## Calculated shear modulus, lattice thermal conductivity at 300 K and formation energy for crystals of space group I-4m2

The table lists shear modulus, lattice thermal conductivity at 300 K and formation energy for 9 crystals of space group I-4m2, all calculated with PBEsol in VASP 6.6.1.

```
crystal	shear modulus (GPa)	lattice thermal conductivity at 300 K (W/(m K))	formation energy (eV/atom)
Ga3SbP2	42.6	20.7	-0.2469
Ga3SbAs2	36.6	20.1	-0.2144
Cd3Te2Se	14.4	4.3	-0.4274
Mg2Zn2CdTe5	15.8	5.5	-0.5485
MgCd2Te3	13.2	4.5	-0.5224
Ga5In3Sb8	24.1	10.9	-0.0742
Al2GaN3	114.3	117.0	-1.2038
GaIn2Sb3	22.6	9.4	-0.0739
Al3As2N	46.5	15.8	-0.4995
```

Of all entries, Al2GaN3 shows the highest shear modulus (114.3 GPa) and MgCd2Te3 the lowest (13.2 GPa). Where the shear modulus is higher, the lattice thermal conductivity at 300 K tends to be higher as well.

The trend fails for Cd3Te2Se and MgCd2Te3. Although the shear modulus of Cd3Te2Se is higher (14.4 GPa, against 13.2 GPa), its lattice thermal conductivity at 300 K is lower, at 4.3 W/(m K) against 4.5 W/(m K). Averaged over the 3 crystals that contain cadmium, the shear modulus is 14.5 GPa. The remaining crystals average 47.8 GPa.